**Calculated distance to the site's neighbours and change in volume per atom of point defects in crystals that contain arsenic**

The table lists the distance to the site's neighbours and change in volume per atom of 14 point defects in crystals that contain arsenic, which we calculate with r2SCAN in VASP.

| crystal | crystal structure | defect | mean distance to neighbours (Å) | change in volume (%) |
|---|---|---|---|---|
| AlGa2As3 | P3m1 | Be-doped, cell of 36 atoms | 2.29 | -1.575 |
| ZnSiAs2 | I-42d | 25% Ga | 2.43 | 1.082 |
| Al4In4Sb3As5 | Cm | 25% Si | 2.48 | -0.321 |
| In2B2AsP3 | Pm | 12.5% Cd | 2.48 | -1.113 |
| Al2In3As3P2 | Cm | 11.1% S | 2.54 | -0.049 |
| NbAs | I4_1md | P-doped, cell of 36 atoms | 2.58 | -0.520 |
| GaIn4As5 | R3m | Ge-doped, cell of 30 atoms | 2.60 | 0.045 |
| ScIrAs | P-62m | 16.7% S | 2.63 | 0.175 |
| Ga2SbAs | P3m1 | Te-doped, cell of 36 atoms | 2.72 | 0.626 |
| GaIn2Sb2As | P3m1 | Sn-doped, cell of 24 atoms | 2.73 | -0.255 |
| TaAs | I4_1md | Bi-doped, cell of 36 atoms | 2.76 | 1.694 |
| In6SbAs2P3 | P31m | 5.56% Pb | 2.77 | 1.388 |
| AlGa3SbAs3 | Amm2 | Pb-doped, cell of 32 atoms | 2.79 | 2.814 |
| Ga3SbAs2 | P3m1 | 16.7% Pb | 2.86 | 7.963 |

- Of all entries, Ga3SbAs2 with 16.7% Pb shows the largest distance to the site's neighbours (2.86 Å) and Be-doped AlGa2As3 the smallest distance to the site's neighbours (2.29 Å).
- As a tendency, the table pairs a larger distance to the site's neighbours with a larger change in volume per atom.
- Sn-doped GaIn2Sb2As and ZnSiAs2 with 25% Ga go against this tendency. The distance to the site's neighbours of Sn-doped GaIn2Sb2As is larger (2.73 Å against 2.43 Å), yet its change in volume per atom is smaller (-0.255 % against 1.082 %).
- For the remaining crystals the mean distance to the site's neighbours is 2.54 Å, while for the 6 that contain antimony it is 2.73 Å.